Calculated with PET-OMAD-S in UPET 0.3.1, the substitution energy and change in volume per atom of 14 point defects in crystals that contain copper are set out below.

```json
[
  {"crystal": "SrCu2O3", "crystal structure": "Pmmn", "defect": "Y-doped, cell of 48 atoms", "substitution energy (eV)": -2.0, "change in volume (%)": -1.39},
  {"crystal": "AlCuTe2", "crystal structure": "I-42d", "defect": "Zn-doped, cell of 32 atoms", "substitution energy (eV)": 0.1, "change in volume (%)": -0.28},
  {"crystal": "ZnCu", "crystal structure": "CsCl type", "defect": "Li-doped, cell of 32 atoms", "substitution energy (eV)": 0.0, "change in volume (%)": -0.27},
  {"crystal": "TaAl5CuMo", "crystal structure": "P4/mmm", "defect": "Ge-doped, cell of 32 atoms", "substitution energy (eV)": 0.1, "change in volume (%)": -0.18},
  {"crystal": "Ba2CuHgO4", "crystal structure": "P4/mmm", "defect": "La-doped, cell of 32 atoms", "substitution energy (eV)": 0.2, "change in volume (%)": -0.18},
  {"crystal": "Y2Ga8Cu", "crystal structure": "P4/mmm", "defect": "Ge-doped, cell of 33 atoms", "substitution energy (eV)": 0.0, "change in volume (%)": 0.12},
  {"crystal": "CuAu", "crystal structure": "P4/mmm", "defect": "Cd-doped, cell of 32 atoms", "substitution energy (eV)": 0.1, "change in volume (%)": 0.48},
  {"crystal": "ScInCu2O4", "crystal structure": "P-3m1", "defect": "Zr-doped, cell of 32 atoms", "substitution energy (eV)": 0.6, "change in volume (%)": 0.89},
  {"crystal": "LaCuO3", "crystal structure": "R-3c", "defect": "Zn-doped, cell of 40 atoms", "substitution energy (eV)": -1.2, "change in volume (%)": 0.93},
  {"crystal": "Al4CuRu", "crystal structure": "R-3m", "defect": "In-doped, cell of 24 atoms", "substitution energy (eV)": 0.7, "change in volume (%)": 1.42},
  {"crystal": "GaCuSe2", "crystal structure": "I-42d", "defect": "In-doped, cell of 32 atoms", "substitution energy (eV)": 0.3, "change in volume (%)": 1.47},
  {"crystal": "In4CuAg", "crystal structure": "I422", "defect": "Cd-doped, cell of 24 atoms", "substitution energy (eV)": 0.4, "change in volume (%)": 1.56},
  {"crystal": "ZnCu2GeS4", "crystal structure": "I-4", "defect": "In-doped, cell of 32 atoms", "substitution energy (eV)": 1.0, "change in volume (%)": 2.05},
  {"crystal": "Ga2Cu", "crystal structure": "P4/mmm", "defect": "Pb-doped, cell of 24 atoms", "substitution energy (eV)": 1.0, "change in volume (%)": 3.96}
]
```

Averaged over the 4 crystals that contain oxygen, the substitution energy is -0.6 eV. For the others the mean is 0.4 eV. The changes in volume per atom and substitution energies broadly rise together: crystals with a larger change in volume per atom mostly show a higher substitution energy. The tendency does not hold for Zn-doped LaCuO3 and La-doped Ba2CuHgO4. Here the crystal with the larger change in volume per atom, Zn-doped LaCuO3 (0.93 % against -0.18 %), has the lower substitution energy (-1.2 eV against 0.2 eV).